**Lattice parameter a, formation energy and density of crystals of space group Fddd**

For 7 crystals of space group Fddd I have computed the lattice parameter a, formation energy and density with AM05, using VASP 6.6.1. The results are collected in the table below. I have included the mean atomic mass for reference. It is taken from the formula, not computed.

| crystal | a (Å) | formation energy (eV/atom) | density (g/cm³) | mean atomic mass (u) |
|---|---|---|---|---|
| HfSi2 | 5.00 | -0.6550 | 8.313 | 78.2 |
| TaSi2 | 4.75 | -0.5920 | 9.205 | 79.0 |
| K2VAgSe4 | 5.89 | -0.8229 | 3.940 | 69.1 |
| Al2Ru | 4.70 | -0.6837 | 6.274 | 51.7 |
| ZrSi2 | 5.05 | -0.7012 | 5.070 | 49.1 |
| K2VAgTe4 | 6.20 | -0.5321 | 4.513 | 93.4 |
| TiSi2 | 4.75 | -0.7149 | 4.206 | 34.7 |

The highest formation energy in the table belongs to K2VAgTe4 and the lowest to K2VAgSe4. Looking down the table, I see that the crystals with a higher formation energy mostly show a higher mean atomic mass too. I note an exception in ZrSi2 and K2VAgSe4. Although ZrSi2 has a higher formation energy (-0.7012 eV/atom) than K2VAgSe4 (-0.8229 eV/atom), its mean atomic mass of 49.1 u is lower than the 69.1 u found for K2VAgSe4. The series TiSi2 -0.7149 eV/atom, ZrSi2 -0.7012 eV/atom, HfSi2 -0.6550 eV/atom differs in a single element, taken from successive rows of one group, and the formation energy grows steadily along it.